# Crystals that contain titanium compared by minimum direct gaps

This table collects 9 crystals that contain titanium together with their minimum direct gaps. The values come from calculations with PBE, run in SIESTA. Before these calculations, the crystal structures had been relaxed with a different method, PBEsol. Unlike the other columns, the mean atomic mass is not calculated from the crystal structure but from the formula alone.

\begin{tabular}{lrr}
\hline
crystal & minimum direct gap (eV) & mean atomic mass (u) \\
\hline
TiSiC2 (P6\_3mc) & 1.0 & 25 \\
TiSi3C4 (P-4m2) & 1.4 & 23 \\
TiSi4C5 (P3m1) & 1.6 & 22 \\
SrCaTi2O6 (P4/mmm) & 2.0 & 32 \\
Li2La2Ti3O10 (I4/mmm) & 2.3 & 35 \\
HfTiO4 (P-42\_1m) & 2.5 & 48 \\
KLaHfTiO6 (Pmm2) & 2.5 & 50 \\
HfTiPb2O6 (R3m) & 2.7 & 74 \\
ZrHf2TiO8 (P-42m) & 3.4 & 52 \\
\hline
\end{tabular}

- There is a tendency here: a higher mean atomic mass usually goes along with a larger minimum direct gap.
- Here is one case that does not fit: the mean atomic mass is 25 u for TiSiC2 and 22 u for TiSi4C5, while the minimum direct gap is 1.0 eV for TiSiC2 and 1.6 eV for TiSi4C5, so TiSiC2 has the smaller minimum direct gap of the two.
- Of all the crystals in the table, ZrHf2TiO8 has the largest minimum direct gap, 3.4 eV, and TiSiC2 has the smallest, 1.0 eV.
- If you take only the 6 crystals that contain oxygen, their minimum direct gap averages 2.6 eV, compared with 1.3 eV for the rest.